Listed here are 12 crystals of space group Amm2 that contain oxygen with their net spin moment per atom, density of states near the Fermi level and mean nearest-neighbour distance. I obtained every value from PBEsol calculations run in VASP.

| crystal | net moment per atom (μB) | DOS within 0.2 eV of the Fermi level (states/eV per atom) | mean nearest-neighbour distance (Å) |
|---|---|---|---|
| CrW2CO2 | 0.484 | 0.562 | 2.15 |
| Sr2ZrRuO6 | 0.074 | 0.416 | 2.15 |
| RuPbTeO3 | 0.144 | 0.547 | 2.13 |
| MoPbSeO3 | 0.025 | 0.219 | 2.09 |
| RuPbSeO3 | 0.183 | 0.648 | 2.07 |
| RuPbSO3 | 0.191 | 0.713 | 2.05 |
| InCuSn2O6 | 0.016 | 0.317 | 2.01 |
| TiAlBi2O6 | 0.052 | 0.365 | 1.96 |
| MgCu3O4 | 0.134 | 0.918 | 1.92 |
| NbMoO5 | 0.082 | 0.276 | 1.90 |
| VWO5 | 0.106 | 0.386 | 1.87 |
| VMoO5 | 0.078 | 0.402 | 1.85 |

I find the largest value of density of states near the Fermi level for MgCu3O4, 0.918 states/eV per atom, and the smallest for MoPbSeO3, 0.219 states/eV per atom. Crystals with a higher density of states near the Fermi level mostly have a larger net spin moment per atom as well. The tendency does not hold for MgCu3O4 and CrW2CO2. Although MgCu3O4 has the higher density of states near the Fermi level, 0.918 states/eV per atom compared with 0.562 states/eV per atom, its net spin moment per atom of 0.134 μB is smaller than the 0.484 μB of CrW2CO2. Taking only the 3 crystals that contain molybdenum, the mean density of states near the Fermi level is 0.299 states/eV per atom, compared with 0.541 states/eV per atom for all other entries. The series RuPbSO3 0.713 states/eV per atom, RuPbSeO3 0.648 states/eV per atom, RuPbTeO3 0.547 states/eV per atom changes only one element, down the group, and the density of states near the Fermi level decreases each time.

Calculations of this kind do not show whether all of these crystals can be made, and some of them exist only on paper.